# Onset of strong absorption and refractive index at 589 nm computed for a set of crystals of three elements

The table below lists the onset of strong absorption and refractive index at 589 nm of 12 crystals of three elements, all calculated with r2SCAN (shifted to the r2SCAN0 gap) in VASP 6.6.1.

| crystal | onset of absorption above 10 per μm (eV) | refractive index at 589 nm |
|---|---|---|
| Ca4H3F5 (P-43m) | 7.743 | 1.537 |
| CaHF (half-Heusler) | 7.555 | 1.571 |
| Ca4H7F (P-43m) | 5.728 | 1.787 |
| SrSnO3 (I4/mcm) | 5.649 | 1.833 |
| AlAgSe2 (I-42d) | 4.521 | 2.361 |
| AgGaS2 (I-42d) | 4.329 | 2.368 |
| Ti3Bi4O12 (I4/mmm) | 5.429 | 2.404 |
| Al3GaC3 (Pm) | 4.930 | 2.634 |
| Al3Ga5C6 (Pm) | 4.371 | 2.802 |
| MgSiAs2 (I-42d) | 3.695 | 2.930 |
| AlGa7C6 (Pm) | 4.030 | 2.931 |
| CdSnP2 (P-4m2) | 2.431 | 3.303 |

- The onset of strong absorption and the refractive index at 589 nm mostly move in opposite directions here, with a few crystals out of step.
- For Ti3Bi4O12 and AlAgSe2 the rule breaks down. The onset of strong absorption is 5.429 eV for Ti3Bi4O12 and 4.521 eV for AlAgSe2, while the refractive index at 589 nm is 2.404 for Ti3Bi4O12 and 2.361 for AlAgSe2, so the refractive index at 589 nm of Ti3Bi4O12 is higher.
- No crystal in the table has a refractive index at 589 nm above that of CdSnP2 (3.303) or below that of Ca4H3F5 (1.537).
- The 3 crystals that contain calcium have a mean refractive index at 589 nm of 1.632. The others average 2.618.